Crystals that contain silicon: volume per atom and density

The following 8 crystals that contain silicon were calculated with SevenNet-l3i5 in SevenNet, and the table reports their volume per atom and density. Unlike the other columns, the mean atomic mass is obtained from the formula rather than from the calculations.

| crystal | volume per atom (Å³) | mean atomic mass (u) | density (g/cm³) |
|---|---|---|---|
| SiGeSn2O8 (Pmmm) | 10.7 | 38.84 | 6.05 |
| Si7C5 (P3m1) | 11.7 | 21.39 | 3.03 |
| SiGe4Sn (Imm2) | 24.8 | 72.89 | 4.88 |
| Co2Ir2Si3Ge (Pm) | 13.3 | 82.40 | 10.26 |
| Ru2Si3 (P-4c2) | 14.0 | 57.28 | 6.79 |
| NiSi (P4/mmm) | 11.1 | 43.39 | 6.47 |
| Ti3Co3SiGe2 (P-6) | 13.5 | 54.86 | 6.75 |
| LaRu3SiGe (P6/mmm) | 17.4 | 90.47 | 8.62 |

There is a general tendency for the volume per atom to increase along with the mean atomic mass, with some departures from it. A case that does not fit is the comparison of Co2Ir2Si3Ge (mean atomic mass 82.40 u, volume per atom 13.3 Å³) with Ru2Si3 (mean atomic mass 57.28 u, volume per atom 14.0 Å³), where the higher mean atomic mass is accompanied by a smaller volume per atom.

These results do not indicate whether every crystal listed can be made. Some of them exist only on paper.